### Table of density, volume per atom and shear modulus: crystals that contain magnesium

I ran MACE-MPA-0 calculations in MACE for 7 crystals that contain magnesium and collected their density, volume per atom and shear modulus in the table below.

| crystal | density (g/cm³) | volume per atom (Å³) | shear modulus (GPa) |
|---|---|---|---|
| MgGa6Fe6 (P6/mmm) | 7.06 | 14.069 | 60 |
| MgCuP (Pnma) | 4.37 | 15.058 | 44 |
| Mg7ZnSe8 (Cmmm) | 4.36 | 20.651 | 40 |
| MgZn3Se4 (Cm) | 4.52 | 24.636 | 22 |
| Mg5HgTeSe4S (Cm) | 3.90 | 28.313 | 16 |
| CaMgSe2 (C2/m) | 3.24 | 28.483 | 14 |
| Mg2CdHgTe3S (Pmm2) | 4.86 | 33.139 | 14 |

Taking only the 4 crystals that contain selenium, I get a mean shear modulus of 23 GPa, against 39 GPa for all other entries. On the whole, the shear modulus is lower where the volume per atom is larger.